Results on ionisation energy and mean nearest-neighbour distance for films that contain lithium

The table below lists the ionisation energy and mean nearest-neighbour distance of 8 films that contain lithium, as calculated with LDA in SIESTA.

```
crystal         crystal structure                     film  ionisation energy (eV)  mean nearest-neighbour distance (Å)
LiBiO3(11-20)                R-3c                   10.8 Å                    7.52                                1.952
Li2TiF6(001)             P4_2/mnm                   13.4 Å                    8.27                                1.870
Na2LiBi(10-10)                  –   9 Å, Li at the surface                    3.25                                2.851
LiGaO2(010)                Pna2_1                    9.6 Å                    6.79                                1.832
Li2S(11-20)              P6_3/mmc                    3.9 Å                    4.55                                2.327
LiF(001)                        –  10 Å, Li at the surface                    8.03                                1.944
RbLiO(11-20)             P6_3/mmc                    5.1 Å                    2.54                                2.097
Na2Li3F5(001)                   –  10 Å, Na at the surface                    6.44                                1.969
```

The table shows a tendency for the ionisation energy to decrease as the mean nearest-neighbour distance increases, though not without exceptions. One departure from the trend concerns LiF(001) and LiGaO2(010). With a mean nearest-neighbour distance of 1.944 Å, LiF(001) lies above LiGaO2(010) at 1.832 Å, but its ionisation energy, 8.03 eV, is higher than that of LiGaO2(010), 6.79 eV. Taking separately the 3 crystals that contain fluorine, one obtains a mean ionisation energy of 7.58 eV. The other crystals give a mean of 4.93 eV.